# Crystals of space group P3m1: calculated effective hole mass, effective electron mass and band gap

Below are calculated values of the effective hole mass, effective electron mass and band gap for 12 crystals of space group P3m1. The method is SCAN, and the program is VASP. The structures used here come from an earlier relaxation with PBEsol. The mean atomic mass follows directly from the formula. No calculation is needed for it.

```
crystal     hole mass (mₑ)  electron mass (mₑ)  mean atomic mass (u)  band gap (eV)
MgZnGe2O4             2.63                 0.9                    37           0.68
Y2GaBN4               1.83                 0.2                    39           1.04
SrHfCO                1.45                 0.4                    74           1.80
Al2InB3N6             1.12                 0.9                    24           0.93
ScAlGaN3              0.71                 0.5                    31           1.79
Al2Ga3InN6            0.62                 0.2                    38           1.18
Sc2GaBN4              0.61                 0.3                    28           2.80
Al2CS                 0.54                 0.4                    25           2.01
Y3Al2InN6             0.52                 0.2                    43           1.57
InBN2                 0.40                 0.2                    38           1.02
Ga2InN3               0.28                 0.1                    49           0.72
ZnCd3Se4              0.27                 0.1                    90           1.09
```

The table shows a link between the two properties. A larger effective hole mass mostly comes with a larger effective electron mass. The tendency fails for Y2GaBN4 and Al2CS. Of the two, Y2GaBN4 has the larger effective hole mass, with 1.83 mₑ against 0.54 mₑ. But the effective electron mass of Y2GaBN4 is smaller: 0.2 mₑ against 0.4 mₑ. The effective hole mass of MgZnGe2O4 is 2.63 mₑ, the largest in the table. The effective hole mass of ZnCd3Se4 is 0.27 mₑ, the smallest.